Using LAMMPS 22 Jul 2025 with Stillinger-Weber, the bulk modulus and lattice parameter a were calculated for 7 crystals of space group P-4m2 that contain selenium. The table below shows what came out.

```
crystal    bulk modulus (GPa)  a (Å)
Cd4TeSeS2                53.1  4.250
Zn2TeSe                  75.2  4.153
Zn3CdSe4                 61.7  4.083
Cd2TeSe                  47.4  4.418
Hg2SeS                   59.3  4.217
Cd4Te3Se                 45.1  4.498
Hg2TeSe                  46.4  4.430
```

Among these crystals, the bulk modulus is highest for Zn2TeSe, where it reaches 75.2 GPa. It is lowest for Cd4Te3Se, at 45.1 GPa. There is a tendency in the table: where the lattice parameter a is larger, the bulk modulus is usually lower. It is a tendency, not a strict law, so some crystals may not follow it. Zn2TeSe does not follow this pattern. Its lattice parameter a of 4.153 Å is larger than the 4.083 Å of Zn3CdSe4, yet its bulk modulus, 75.2 GPa, is higher than that of Zn3CdSe4 (61.7 GPa). A simple series shows a clear trend. In Zn2TeSe 75.2 GPa, Cd2TeSe 47.4 GPa, Hg2TeSe 46.4 GPa, one element is replaced by the next one down its group, and each replacement lowers the bulk modulus.